Below are calculated lattice parameter c, mean nearest-neighbour distance and band gap for 8 crystals with the rutile structure. The calculations used PBEsol+D3(BJ) and ran in SIESTA 5.4.2. The mean atomic mass is not a calculated result. It follows directly from each formula.

| crystal | c (Å) | mean atomic mass (u) | mean nearest-neighbour distance (Å) | band gap (eV) |
|---|---|---|---|---|
| Li2O | 3.04 | 10.0 | 1.8635 | 3.52 |
| Li2S | 3.87 | 15.3 | 2.2983 | 2.59 |
| SiO2 | 2.69 | 20.0 | 1.7671 | 5.33 |
| Na2O | 3.60 | 20.7 | 2.2506 | 1.09 |
| Na2S | 4.38 | 26.0 | 2.6436 | 1.99 |
| GeO2 | 2.92 | 34.9 | 1.8976 | 1.08 |
| CdF2 | 3.54 | 50.1 | 2.2072 | 2.84 |
| SnO2 | 3.25 | 50.2 | 2.0756 | 0.44 |

As a rule, the lattice parameter c goes up with the mean nearest-neighbour distance. It is a tendency, not a law. The tendency does not hold for GeO2 and Li2O. With 1.8976 Å against 1.8635 Å, GeO2 has the larger mean nearest-neighbour distance, but with 2.92 Å against 3.04 Å, its lattice parameter c is smaller. The lattice parameter c climbs steadily in the series SiO2 2.69 Å, GeO2 2.92 Å, SnO2 3.25 Å. Each step replaces one element with the next one down the same group. At the top for lattice parameter c stands Na2S, with 4.38 Å. At the bottom stands SiO2, with 2.69 Å.